The table lists the work function and mean nearest-neighbour distance of 19 films with (100) faces. The values were calculated with r2SCAN+rVV10 in the unnamed plane-wave code.

```
crystal,crystal structure,film,work function (eV),mean nearest-neighbour distance (Å)
Al5CoRu(100),–,"9 Å, Ru at the surface",4.735,2.461
ZrNi2Si2(100),I4/mmm,5.6 Å,4.630,2.327
Ti2In5(100),P4/mbm,9.9 Å,3.943,2.893
RuWO4(100),–,"10 Å, O at the surface",5.690,1.915
TaWMo(100),I4mm,4.8 Å,3.876,2.585
Al6Co(100),–,"9 Å, Al at the surface",4.210,2.448
NiGe(100),Pnma,10.6 Å,4.823,2.337
La2Ni2Sn(100),P4/mbm,3.7 Å,2.394,2.505
NiSi(100),Pnma,10.2 Å,4.991,2.258
ThCoSi3(100),I4mm,8.3 Å,3.922,2.394
NiAsO4(100),I4_1md,9.3 Å,7.472,1.804
NiRuGe2(100),P2_1,9.5 Å,4.504,2.405
CoNi2Si6(100),Immm,3.8 Å,4.706,2.279
IrO2(100),rutile,6.8 Å,6.446,1.941
NiPdSi2(100),Pmn2_1,6.8 Å,4.753,2.281
Ba2CuO3(100),Immm,5.6 Å,2.991,2.115
GaNi7P2(100),I4/mmm,3.6 Å,4.810,2.219
TiSi(100),Pnma,16.3 Å,2.952,2.457
ThRu2Ge2(100),I4/mmm,8.5 Å,4.309,2.547
```

Crystals with a larger mean nearest-neighbour distance mostly have a smaller work function. Al5CoRu(100) and Ba2CuO3(100) are an exception. Al5CoRu(100) has the larger mean nearest-neighbour distance (2.461 Å against 2.115 Å). Yet its work function is larger, at 4.735 eV against 2.991 eV. The table holds 4 crystals that contain oxygen. The mean work function is 5.650 eV for these and 4.237 eV for the rest. The smallest work function is found for La2Ni2Sn(100), with 2.394 eV. The largest is found for NiAsO4(100), with 7.472 eV.